# Volume per atom, density and formation energy of crystals of space group P3m1

Below are the volume per atom, density and formation energy of 11 crystals of space group P3m1. They come from PBE calculations in VASP. The mean atomic mass comes from the chemical formula, not from the calculations.

```json
[
  {"crystal": "Ge3Sn4Pb", "volume per atom (Å³)": 32.398, "mean atomic mass (u)": 112.5, "density (g/cm³)": 5.766, "formation energy (eV/atom)": 0.105},
  {"crystal": "MgHgAsBr", "volume per atom (Å³)": 31.857, "mean atomic mass (u)": 94.9, "density (g/cm³)": 4.948, "formation energy (eV/atom)": -0.454},
  {"crystal": "Ga2InBP4", "volume per atom (Å³)": 19.799, "mean atomic mass (u)": 48.6, "density (g/cm³)": 4.078, "formation energy (eV/atom)": -0.104},
  {"crystal": "GaB2Sb2As", "volume per atom (Å³)": 20.250, "mean atomic mass (u)": 68.3, "density (g/cm³)": 5.601, "formation energy (eV/atom)": 0.340},
  {"crystal": "YAgTeO", "volume per atom (Å³)": 23.489, "mean atomic mass (u)": 85.1, "density (g/cm³)": 6.016, "formation energy (eV/atom)": -1.372},
  {"crystal": "Ga6Sb3As2P", "volume per atom (Å³)": 26.366, "mean atomic mass (u)": 80.4, "density (g/cm³)": 5.062, "formation energy (eV/atom)": -0.218},
  {"crystal": "AlGaIn2As4", "volume per atom (Å³)": 26.572, "mean atomic mass (u)": 78.3, "density (g/cm³)": 4.890, "formation energy (eV/atom)": -0.292},
  {"crystal": "Hf8Al2C3N3", "volume per atom (Å³)": 14.187, "mean atomic mass (u)": 97.5, "density (g/cm³)": 11.412, "formation energy (eV/atom)": -1.181},
  {"crystal": "GePbBi2", "volume per atom (Å³)": 35.222, "mean atomic mass (u)": 174.4, "density (g/cm³)": 8.224, "formation energy (eV/atom)": 0.182},
  {"crystal": "AgBiSe2", "volume per atom (Å³)": 32.542, "mean atomic mass (u)": 118.7, "density (g/cm³)": 6.057, "formation energy (eV/atom)": -0.163},
  {"crystal": "MgZnCdTe3", "volume per atom (Å³)": 33.381, "mean atomic mass (u)": 97.5, "density (g/cm³)": 4.849, "formation energy (eV/atom)": -0.582}
]
```

Here, knowing the formation energy says little about the volume per atom. GaB2Sb2As has the highest formation energy, 0.340 eV/atom. YAgTeO has the lowest formation energy, -1.372 eV/atom.